Using Elk at the LDA+SOC level, we have calculated the density of states near the Fermi level, Fermi velocity and maximum atomic spin moment of 7 crystals of two elements. The results are collected in the table below. The crystal structures had previously been relaxed with PBEsol.

| crystal | DOS within 0.2 eV of the Fermi level (states/eV per atom) | mean Fermi velocity (×10⁵ m/s) | max. spin moment of an atom (μB) |
|---|---|---|---|
| MnZn3 (Cu3Au type) | 0.54 | 4.071 | 2.30 |
| MnBi (NiAs type) | 0.61 | 3.838 | 3.31 |
| FeB2 (P6/mmm) | 0.69 | 3.206 | 0.53 |
| MnNi (CsCl type) | 0.86 | 2.756 | 3.31 |
| MnSb (NiAs type) | 1.01 | 2.093 | 2.65 |
| ThGd (CsCl type) | 2.27 | 2.470 | 6.85 |
| ThDy (CsCl type) | 5.59 | 0.985 | 4.53 |

In broad terms, the Fermi velocity tends to be lower where the density of states near the Fermi level is higher. ThGd and MnSb run counter to this tendency. The density of states near the Fermi level of ThGd (2.27 states/eV per atom) exceeds that of MnSb (1.01 states/eV per atom), whereas the Fermi velocity of ThGd (2.470 ×10⁵ m/s) is higher than that of MnSb (2.093 ×10⁵ m/s). ThDy shows the highest density of states near the Fermi level of the set (5.59 states/eV per atom). At the other end lies MnZn3, with 0.54 states/eV per atom. The 4 crystals that contain manganese have a mean density of states near the Fermi level of 0.76 states/eV per atom, compared with 2.85 states/eV per atom for the remainder.